## Calculated mean nearest-neighbour distance and minimum direct gap for crystals of three elements

We calculated mean nearest-neighbour distance and minimum direct gap for 9 crystals of three elements with PBEsol in CP2K 2026.2, and the results are collected in the table below.

| crystal | structure | mean nearest-neighbour distance (Å) | minimum direct gap (eV) |
|---|---|---|---|
| ZnCdTe2 | R3m | 2.70 | 0.6 |
| LaLuS3 | C2/m | 2.69 | 1.9 |
| Zr3TiS8 | I-42m | 2.43 | 0.7 |
| ZnSnP2 | I-42d | 2.42 | 0.7 |
| La5LuO9 | P3m1 | 2.37 | 3.7 |
| TlSbO3 | R-3 | 2.16 | 2.2 |
| CaTiO3 | cubic perovskite | 2.09 | 2.3 |
| LuGaO3 | R-3c | 2.01 | 3.6 |
| LiNbO3 | R-3c | 1.99 | 2.6 |

The mean nearest-neighbour distance is largest for ZnCdTe2, at 2.70 Å, and smallest for LiNbO3, at 1.99 Å. Sorting by mean nearest-neighbour distance mostly sorts by minimum direct gap in reverse: crystals with a larger mean nearest-neighbour distance generally show a smaller minimum direct gap. La5LuO9 goes against this: its mean nearest-neighbour distance is larger than that of CaTiO3 (2.37 Å against 2.09 Å), yet its minimum direct gap is larger (3.7 eV against 2.3 eV). Close mean nearest-neighbour distance values do not guarantee close minimum direct gap values. ZnCdTe2 and LaLuS3 sit at 2.70 Å and 2.69 Å for mean nearest-neighbour distance, but at 0.6 eV and 1.9 eV for minimum direct gap.